# Surface energy and density of states near the Fermi level of films that contain platinum

This table gives surface energy and density of states near the Fermi level for 18 films that contain platinum. Calculations done in VASP 6.6.1 at the PBEsol level.

\begin{tabular}{lrrrr}
\hline
crystal & crystal structure & film & surface energy (J/m²) & DOS within 0.2 eV of the Fermi level (states/eV per atom) \\
\hline
Ni4PdPt2(11-20) & R3m & 5.3 Å & 2.272 & 1.9 \\
Ni2Pt(10-11) & P-3m1 & 6.4 Å & 2.398 & 1.7 \\
PtIr(11-20) & R-3m & 6.9 Å & 2.679 & 1.7 \\
NiPtRu2(010) & Cm & 8.0 Å & 2.895 & 1.5 \\
Fe5Ni4Pt(110) & P4/mmm & 7.2 Å & 2.578 & 1.1 \\
Fe2PdPt(100) & I4/mmm & 3.8 Å & 2.230 & 1.0 \\
CuPt(100) & C2/m & 6.6 Å & 2.136 & 0.9 \\
TaPtSi2(100) & Pmn2\_1 & 3.5 Å & 1.755 & 0.9 \\
CoPtSiGe(110) & P4mm & 4.6 Å & 1.050 & 0.8 \\
Zr2ZnPt(110) & P4mm & 7.1 Å & 1.625 & 0.8 \\
ZrPtSi2(010) & Pmc2\_1 & 13.8 Å & 2.526 & 0.7 \\
YPt(010) & Pnma & 4.5 Å & 1.472 & 0.6 \\
PtTeSe(010) & Cm & 7.8 Å & 0.928 & 0.6 \\
PdPtSi(010) & C2/m & 7.9 Å & 1.644 & 0.5 \\
Cu2Pt(100) & I4/mmm & 6.9 Å & 2.093 & 0.5 \\
NiPtSiGe(110) & P4mm & 7.0 Å & 0.920 & 0.3 \\
AlPt(110) & P4/mmm & 13.5 Å & 1.035 & 0.3 \\
PdPt5Ge3(010) & Amm2 & 17.6 Å & 1.585 & 0.3 \\
\hline
\end{tabular}

Split the table. The 5 crystals that contain nickel have a mean density of states near the Fermi level of 1.3 states/eV per atom. The remaining ones have 0.7 states/eV per atom. Most crystals here follow one pattern. The higher the density of states near the Fermi level, the higher the surface energy. A few break it. Not all pairs follow. For CoPtSiGe(110), density of states near the Fermi level is 0.8 states/eV per atom and surface energy is 1.050 J/m². For Cu2Pt(100), density of states near the Fermi level is 0.5 states/eV per atom and surface energy is 2.093 J/m². So the higher density of states near the Fermi level comes with the lower surface energy here. Same for PtTeSe(010) and PdPt5Ge3(010). PtTeSe(010) has the higher density of states near the Fermi level, 0.6 states/eV per atom against 0.3 states/eV per atom. Its surface energy of 0.928 J/m² is still lower than the 1.585 J/m² of PdPt5Ge3(010).